For 16 films that contain germanium, the mean nearest-neighbour distance, surface energy and work function given here were calculated with PBE, using GPAW 26.7.0.

| crystal | crystal structure | film | mean nearest-neighbour distance (Å) | surface energy (J/m²) | work function (eV) |
|---|---|---|---|---|---|
| YGe(010) | Cmcm | 10.8 Å | 2.855 | 0.942 | 2.6 |
| SrAlGe(11-20) | P-6m2 | 10.8 Å | 2.804 | 0.748 | 3.7 |
| TiNbGe2(010) | Cmmm | 9.5 Å | 2.633 | 1.035 | 3.7 |
| LaPt2SiGe(100) | P4/nmm | 6.5 Å | 2.606 | 1.167 | 4.0 |
| LaRhGe3(100) | I4mm | 8.9 Å | 2.599 | 0.934 | 4.1 |
| YAuGe(11-20) | P6_3mc | 4.5 Å | 2.781 | 1.134 | 4.1 |
| TiGe2(100) | Fddd | 3.8 Å | 2.544 | 1.372 | 4.1 |
| MoSiGe(001) | Cmcm | 7.0 Å | 2.569 | 1.833 | 4.2 |
| TaSiGe(0001) | P3_212 | 6.7 Å | 2.634 | 2.010 | 4.3 |
| SrRh2Ge2(101) | I4/mmm | 3.9 Å | 2.558 | 1.196 | 4.4 |
| VWSi2Ge2(010) | Cmmm | 12.0 Å | 2.578 | 1.650 | 4.4 |
| Ni2SiGe(100) | Pmn2_1 | 3.4 Å | 2.229 | 1.487 | 4.6 |
| NiRuGe2(010) | Pmn2_1 | 5.7 Å | 2.429 | 2.154 | 4.6 |
| NiGe(100) | Pnma | 10.8 Å | 2.373 | 1.718 | 4.6 |
| NiRuSiGe(001) | P2_1/m | 6.5 Å | 2.336 | 1.489 | 4.6 |
| PdRuGe2(010) | Pmn2_1 | 17.4 Å | 2.501 | 1.873 | 4.7 |

Of all entries, the surface energy is highest for NiRuGe2(010) and lowest for SrAlGe(11-20), the values being 2.154 J/m² and 0.748 J/m² respectively. A tendency can be seen for the work function to be larger in those crystals whose surface energy is higher.

TaSiGe(0001) and Ni2SiGe(100) illustrate that the relation is not strict: TaSiGe(0001) has the higher surface energy of the two (2.010 J/m² against 1.487 J/m²), yet the smaller work function (4.3 eV against 4.6 eV). Of the crystals listed, 3 contain ruthenium. Their surface energy averages 1.839 J/m², while the remaining crystals average 1.325 J/m².